### Work function and surface energy for a set of films with (100) faces that contain nitrogen

Here you will find 18 films with (100) faces that contain nitrogen with their work function and surface energy, each value calculated using PBEsol as implemented in VASP 6.6.1.

| crystal | crystal structure | film | work function (eV) | surface energy (J/m²) |
|---|---|---|---|---|
| ZrHf5N6(100) | C2/m | 20.3 Å | 2.36 | 1.7 |
| LaNiBN(100) | P4/nmm | 3.7 Å | 2.81 | 1.6 |
| Ti5C2N3(100) | C2/m | 10.1 Å | 3.21 | 2.1 |
| Sc5AlN6(100) | C2/m | 19.9 Å | 3.38 | 1.2 |
| Ti2N(100) | I4_1/amd | 4.1 Å | 3.40 | 2.0 |
| YSc4N5(100) | C2/m | 4.6 Å | 3.81 | 3.4 |
| TiMoN(100) | I-4m2 | 4.2 Å | 3.82 | 2.0 |
| Ti2Mo2CN(100) | Imm2 | 8.4 Å | 3.84 | 2.2 |
| ZrHfN2(100) | Pmmn | 9.4 Å | 3.85 | 2.8 |
| Ti3CN2(100) | C2/m | 4.5 Å | 3.86 | 3.7 |
| Zr3Hf2N5(100) | C2/m | 18.5 Å | 4.02 | 2.9 |
| HfMoN2(100) | Pnnm | 10.1 Å | 4.07 | 2.3 |
| Nb2AlN3(100) | C2/m | 4.7 Å | 4.21 | 3.0 |
| Ga3Sb2N(100) | I-4m2 | 7.8 Å | 4.29 | 0.2 |
| In3As2N(100) | I-4m2 | 6.1 Å | 4.64 | 0.6 |
| In3AsPN(100) | Imm2 | 6.0 Å | 4.71 | 0.7 |
| AlGa2As2N(100) | I-4m2 | 7.5 Å | 4.76 | 0.6 |
| YAl4N5(100) | C2/m | 8.7 Å | 4.82 | 2.5 |

If you sort the entries by surface energy, the work function does not follow any clear pattern. At 4.82 eV, YAl4N5(100) tops the table in work function, while ZrHf5N6(100) sits at the bottom with 2.36 eV.